You'll find 11 point defects in crystals that contain silicon listed below together with their maximum shift of a host atom and defect formation energy, each calculated with MACE-MPA-0 using MACE.

```
crystal       crystal structure                                                defect  max. shift of a host atom (Å)  defect formation energy (eV)
SiGeO4                   Pmn2_1                   Si-on-Ge antisite, cell of 48 atoms                            0.1                        −3.026
SiO2                     P3_221                     Li interstitial, cell of 28 atoms                            0.2                        −0.746
NbSi2C3                    P3m1                   Si-on-Nb antisite, cell of 24 atoms                            0.2                         0.328
Ti2SiGe                    Pmmm                      H interstitial, cell of 33 atoms                            0.2                         0.592
SiGe7                       R3m                      H interstitial, cell of 33 atoms                            0.5                         0.992
Si10Ge12SnPb                 P1           Si vacancy (site 6 of 10), cell of 23 atoms                            0.6                         1.511
SiGe                       C2/m  Ge vacancy (next to 2 Ge and 2 Si), cell of 31 atoms                            0.4                         2.361
TaInSi2O8                 I-4m2                      O interstitial, cell of 37 atoms                            0.5                         2.426
Si4Ge3                      R3m            Si vacancy (site 6 of 8), cell of 41 atoms                            2.0                         2.501
TiSi4C5                    P3m1            Si vacancy (site 1 of 4), cell of 39 atoms                            1.2                         5.218
LiGaSiO4                   C2/m             O vacancy (4-fold site), cell of 27 atoms                            0.3                         5.773
```

Of all the crystals here, the O vacancy in LiGaSiO4 has the highest defect formation energy (5.773 eV) and the Si-on-Ge antisite in SiGeO4 the lowest (−3.026 eV). Broadly, the higher the defect formation energy, the larger the maximum shift of a host atom, though the rule is not strict. There are exceptions, such as the O vacancy in LiGaSiO4 compared with the Si vacancy in Si10Ge12SnPb. The defect formation energy is higher for the O vacancy in LiGaSiO4, at 5.773 eV rather than 1.511 eV, and yet the maximum shift of a host atom is smaller, at 0.3 Å rather than 0.6 Å.

The defect energies are for neutral defects, with atoms exchanged with the pure elements.